We calculate the substitution energy, distance to the site's neighbours and change in volume per atom of 9 platinum-doped crystals with MACE-MPA-0, using MACE 0.3.16, and collect the results in the table below.

```
crystal     crystal structure                                                             defect  substitution energy (eV)  mean distance to neighbours (Å)  change in volume (%)
AgPd2Sn                P4/mmm                                         Pt-doped, cell of 32 atoms                       0.1                           2.8754                 -0.01
BaPd2             cubic Laves                                         Pt-doped, cell of 24 atoms                      -0.3                           2.8637                 -0.14
ThRu2                I4_1/amd  Pt-doped, +1% biaxial strain in the (001) plane, cell of 24 atoms                      -1.3                           2.7630                  0.22
Al6CoCu2Ag               P3m1                                         Pt-doped, cell of 30 atoms                      -2.2                           2.6921                  0.94
Nb4NiSi                P4/mcc                                         Pt-doped, cell of 24 atoms                      -0.6                           2.6759                  1.50
AlNiCu                   P3m1                                         Pt-doped, cell of 27 atoms                      -0.8                           2.6490                  1.74
Ni4W                     I4/m                                         Pt-doped, cell of 30 atoms                      -0.3                           2.6119                  1.52
CoP3                     Im-3                                         Pt-doped, cell of 32 atoms                       0.1                           2.3700                  1.93
LaCu7O12                 Im-3                                         Pt-doped, cell of 40 atoms                      -0.5                           2.0032                  1.94
```

- The table places Pt-doped AgPd2Sn at one end of the distance to the site's neighbours range, with 2.8754 Å, and Pt-doped LaCu7O12 at the other, with 2.0032 Å.
- The table shows a tendency for change in volume per atom to fall where distance to the site's neighbours rises.
- One departure is seen for Pt-doped AgPd2Sn, whose distance to the site's neighbours of 2.8754 Å is larger than the 2.8637 Å of Pt-doped BaPd2, while its change in volume per atom of -0.01 % is larger than the -0.14 % of Pt-doped BaPd2.
- For the 3 crystals that contain copper, the mean distance to the site's neighbours is 2.4481 Å. For all others it is 2.6933 Å.